### Crystals of space group P3m1: net spin moment per atom and formation energy

Listed below are 12 crystals of space group P3m1 with their net spin moment per atom and formation energy, as obtained from PBE+D3(BJ) calculations in GPAW.

| crystal | net moment per atom (μB) | formation energy (eV/atom) |
|---|---|---|
| Re2TeS3 | 0.075 | -0.257 |
| VAsSe2S2 | 0.139 | -0.332 |
| V2Pt2Se7S | 0.210 | -0.500 |
| V2W2TeSe7 | 0.144 | -0.559 |
| VW2MoSe8 | 0.071 | -0.626 |
| ReMo3Se3S5 | 0.037 | -0.732 |
| V4Se7S | 0.271 | -0.734 |
| VW3Se4S4 | 0.067 | -0.779 |
| ReMo3Se2S6 | 0.034 | -0.785 |
| VMoSe2S2 | 0.131 | -0.848 |
| TiVSe2S2 | 0.133 | -0.982 |
| ZrVSe3S | 0.171 | -1.057 |

No clear relation between formation energy and net spin moment per atom is seen in this table.